The following table contains calculated values of density and mean nearest-neighbour distance for 13 crystals of space group C222. The calculations were carried out in Quantum ESPRESSO with PBEsol. It should be kept in mind that the mean atomic mass follows from the formula and is not a result of the calculations.

<table>
<tr><th>crystal</th><th>mean atomic mass (u)</th><th>density (g/cm³)</th><th>mean nearest-neighbour distance (Å)</th></tr>
<tr><td>Zn2BeF6</td><td>28.2</td><td>2.53</td><td>1.704</td></tr>
<tr><td>Y2Sc5AlN8</td><td>33.9</td><td>4.80</td><td>2.223</td></tr>
<tr><td>Y2Sc5GaN8</td><td>36.5</td><td>5.12</td><td>2.237</td></tr>
<tr><td>Ti3WO8</td><td>38.0</td><td>5.41</td><td>1.939</td></tr>
<tr><td>Y2Sc5InN8</td><td>39.3</td><td>5.38</td><td>2.241</td></tr>
<tr><td>Sc2TaNbO8</td><td>41.0</td><td>5.24</td><td>1.983</td></tr>
<tr><td>Ti2NbSi4Ge2</td><td>49.6</td><td>5.67</td><td>2.560</td></tr>
<tr><td>HfSn3O8</td><td>55.2</td><td>6.62</td><td>2.057</td></tr>
<tr><td>TiTa2WSi4Ge4</td><td>83.0</td><td>9.34</td><td>2.555</td></tr>
<tr><td>Zr4Ta4SiCN4</td><td>84.6</td><td>10.25</td><td>2.176</td></tr>
<tr><td>Cd3HgAs8</td><td>94.8</td><td>6.33</td><td>2.533</td></tr>
<tr><td>CdHg3As8</td><td>109.5</td><td>7.23</td><td>2.537</td></tr>
<tr><td>GaIn2Bi3</td><td>154.4</td><td>9.15</td><td>3.048</td></tr>
</table>

The lowest density in this set, 2.53 g/cm³, belongs to Zn2BeF6, and the highest density, 10.25 g/cm³, belongs to Zr4Ta4SiCN4. In general, the mean atomic mass tends to be higher where the density is higher. This is a tendency, not a strict rule. The trend does not hold everywhere. Compared with Sc2TaNbO8, Ti3WO8 has a higher density (5.41 g/cm³ against 5.24 g/cm³), but its mean atomic mass is lower (38.0 u against 41.0 u). Density is mean atomic mass divided by volume per atom. Sc2TaNbO8 has the heavier atoms, but its volume per atom of 12.99 Å³ exceeds the 11.64 Å³ of Ti3WO8, and this makes Sc2TaNbO8 the less dense crystal. Some of the crystals considered here exist only on paper, and calculations of this kind cannot show whether all of them can be made.